## Point defects in crystals that contain silicon and their maximum shift of a host atom and maximum gap near the Fermi level

This table covers 8 point defects in crystals that contain silicon. It gives their maximum shift of a host atom and maximum gap near the Fermi level, calculated with PBEsol. The program was the unnamed code.

```
crystal    crystal structure                                             defect  max. shift of a host atom (Å)  max. gap near the Fermi level (eV)
ZrHfSi2O8               C2/m                Zr-on-Si antisite, cell of 36 atoms                            0.5                                 2.8
Si2N2O                Cmc2_1                  Si interstitial, cell of 41 atoms                            0.6                                 2.3
Si4SnC5                   Cm                   F interstitial, cell of 31 atoms                            0.1                                 1.4
Ca3SiO5                  R3m          O vacancy (site 2 of 9), cell of 26 atoms                            0.3                                 2.4
Cd2SiGeO6                 R3                   H interstitial, cell of 41 atoms                            0.7                                 1.9
Si5SnC6                 P3m1                Si-on-Sn antisite, cell of 48 atoms                            0.2                                 1.1
Si                   diamond                  Li interstitial, cell of 55 atoms                            0.1                                 0.5
SiGeSnN4                  Pm  Si-on-Sn antisite (site 1 of 2), cell of 28 atoms                            0.4                                 1.8
```

There is a positive tendency. Where the maximum gap near the Fermi level is larger, the maximum shift of a host atom is mostly larger too. An exception: the Zr-on-Si antisite in ZrHfSi2O8 has a larger maximum gap near the Fermi level than the H interstitial in Cd2SiGeO6 (2.8 eV against 1.9 eV). Its maximum shift of a host atom is smaller all the same (0.5 Å against 0.7 Å). Of all entries, the Zr-on-Si antisite in ZrHfSi2O8 has the largest maximum gap near the Fermi level: 2.8 eV. At the other end is the Li interstitial in Si, with 0.5 eV.